### A computational survey of density of states near the Fermi level, net spin moment per atom and degree of spin polarisation near the Fermi level in crystals that contain carbon

This table lists 8 crystals that contain carbon together with their density of states near the Fermi level, net spin moment per atom and degree of spin polarisation near the Fermi level, each computed with WC as implemented in GPAW. The crystal structures had previously been relaxed with PBEsol.

```
crystal,DOS within 0.2 eV of the Fermi level (states/eV per atom),net moment per atom (μB),degree of spin polarisation (%)
Ta2CrC3 (P-3m1),0.384,0.28,20
Mn6GaSnC2 (P4/mmm),0.756,0.68,42
Mn6InSnC2 (P4/mmm),0.768,0.72,41
Mn3In2Re3C2 (P-4m2),0.793,0.63,14
Mn3In2Re3C2 (Pmmm),0.831,0.68,0
NbCrSiC (R3m),0.946,0.06,7
Mn3In2Re3C2 (P4mm),0.961,0.64,2
Co4BC (I422),1.096,0.58,51
```

Within this set, the density of states near the Fermi level shows no evident dependence on the net spin moment per atom. Across the table, the density of states near the Fermi level spans from 0.384 states/eV per atom in Ta2CrC3 up to 1.096 states/eV per atom in Co4BC.

Whether all of these crystals can actually be prepared is not addressed by calculations of this type, and several exist only in theory.